The table lists the density, formation energy and mean nearest-neighbour distance of 12 crystals of space group R-3m, calculated with PBEsol in Quantum ESPRESSO 7.5. The mean atomic mass given in the table derives from the formula alone.

| crystal | density (g/cm³) | formation energy (eV/atom) | mean nearest-neighbour distance (Å) | mean atomic mass (u) |
|---|---|---|---|---|
| Ca3P2O8 | 3.506 | -2.9737 | 1.7171 | 23.9 |
| Sc4Cu3AgO8 | 4.924 | -2.3935 | 1.9220 | 37.9 |
| ZrTiN2 | 6.576 | -1.9167 | 2.1691 | 41.8 |
| Y2CF | 5.517 | -1.6103 | 2.4633 | 52.2 |
| Hf4C3N | 13.152 | -1.2968 | 2.2698 | 95.5 |
| YScGa2N4 | 6.198 | -1.0015 | 2.2041 | 41.2 |
| Hf2Ta2NbC5 | 12.658 | -0.8271 | 2.2417 | 87.2 |
| SrHgTe2 | 7.047 | -0.7352 | 3.1241 | 135.9 |
| ZrVC2 | 6.484 | -0.6350 | 2.1623 | 41.5 |
| Ga3AlN4 | 6.635 | -0.4664 | 2.0826 | 36.5 |
| NiPtSi4 | 6.961 | -0.4395 | 2.3638 | 61.0 |
| AlNiCu2 | 7.435 | -0.0095 | 2.5025 | 53.2 |

Where the density is higher, the mean atomic mass is mostly higher too. Ga3AlN4 departs from this tendency: its density is higher than that of Y2CF (6.635 g/cm³ against 5.517 g/cm³), yet its mean atomic mass is lower (36.5 u against 52.2 u). Ga3AlN4 has the lighter atoms, yet Y2CF is less dense. The reason is the larger volume per atom of Y2CF, 15.7 Å³ as against 9.1 Å³. The mean density is 9.453 g/cm³ for the 4 crystals that contain carbon and 6.160 g/cm³ for the rest. The density of SrHgTe2 (7.047 g/cm³) is close to that of NiPtSi4 (6.961 g/cm³). Their mean atomic mass, however, differs clearly, at 135.9 u and 61.0 u. Hf4C3N has the highest density in the table, 13.152 g/cm³. The lowest value, 3.506 g/cm³, belongs to Ca3P2O8.